Point defects in crystals that contain arsenic compared by density of states near the Fermi level and substitution energy

I calculated the density of states near the Fermi level and substitution energy for 17 point defects in crystals that contain arsenic with r2SCAN, using VASP 6.6.1, and put the results in the table below.

```
crystal    crystal structure                      defect  DOS within 0.4 eV of the Fermi level (states/eV per atom)  substitution energy (eV)
Cu3AsS4                I-42m  Ge-doped, cell of 32 atoms                                                        0.3                    −1.205
MoSiAs                P4/nmm  Al-doped, cell of 24 atoms                                                        0.5                    −0.326
SrAl2GaAs               P3m1  Si-doped, cell of 30 atoms                                                        0.2                    −0.177
NiAs2                   Pnnm  Pd-doped, cell of 24 atoms                                                        0.3                    −0.038
Ga4SbAs2N               Pmm2  Pb-doped, cell of 32 atoms                                                        0.1                     0.114
Hf2SiAs3               P-4m2  Ge-doped, cell of 24 atoms                                                        0.3                     0.324
SrPd2As2              P4/mmm  Zn-doped, cell of 30 atoms                                                        0.3                     0.385
ZrPdAs                 P-62m  Hf-doped, cell of 27 atoms                                                        0.6                     0.423
NbMoAs2                P-3m1  Ge-doped, cell of 32 atoms                                                        0.5                     0.512
InAs               rock salt  Ge-doped, cell of 32 atoms                                                        0.5                     0.823
Ru4AsP                  P4mm  Zn-doped, cell of 24 atoms                                                        0.9                     1.202
In3AsP2                P-3m1  Si-doped, cell of 24 atoms                                                        0.4                     1.277
AlAs               NiAs type  Ge-doped, cell of 48 atoms                                                        0.2                     1.353
BaFe2AsP                I4mm   K-doped, cell of 25 atoms                                                        0.7                     1.381
TaNb3AsP3                 Cm  Ge-doped, cell of 24 atoms                                                        0.3                     1.895
ZrHfSbAs              P6_3mc  Ta-doped, cell of 32 atoms                                                        0.3                     2.159
GaB5As3P3               P3m1  Pb-doped, cell of 36 atoms                                                        0.1                     3.456
```

Of all the crystals listed, Pb-doped GaB5As3P3 has the highest substitution energy and Ge-doped Cu3AsS4 the lowest substitution energy: 3.456 eV and −1.205 eV, respectively. There's no clear trend linking the substitution energy to the density of states near the Fermi level among these crystals. For the 5 crystals that contain phosphorus, the mean substitution energy is 1.842 eV. For all the others it is 0.362 eV.